For 13 crystals that contain tungsten, elastic constant C12 and basal-plane phonon-limited resistivity at 300 K were calculated with PBEsol, using the unnamed code. The table gives the results.

| crystal | structure | C12 (GPa) | basal-plane phonon-limited resistivity at 300 K (μΩ cm) |
|---|---|---|---|
| TaWMoAs3 | R3 | 117.3 | 27 |
| WMoSi2Ge2 | P4mm | 120.0 | 22 |
| TaAl2W5 | P-4m2 | 127.0 | 26 |
| Al2WMo5 | P-4m2 | 134.3 | 20 |
| TaWGe4 | P4/mmm | 140.2 | 14 |
| HfTiWC3 | P3m1 | 141.3 | 75 |
| TiIr2W | P4/mmm | 143.4 | 18 |
| VWSi4 | P4/mmm | 155.3 | 13 |
| TaW7 | P-4m2 | 159.1 | 19 |
| Nb2W3 | R-3m | 187.6 | 5 |
| ReW3 | P4_2/mmc | 192.6 | 39 |
| TaCo6W | P-6m2 | 204.9 | 18 |
| Ta2WN3 | P-6 | 270.5 | 33 |

No clear link between basal-plane phonon-limited resistivity at 300 K and elastic constant C12 appears here. Split the table into the 3 crystals that contain molybdenum and the rest. The mean elastic constant C12 is 123.9 GPa in the first group and 172.2 GPa in the second.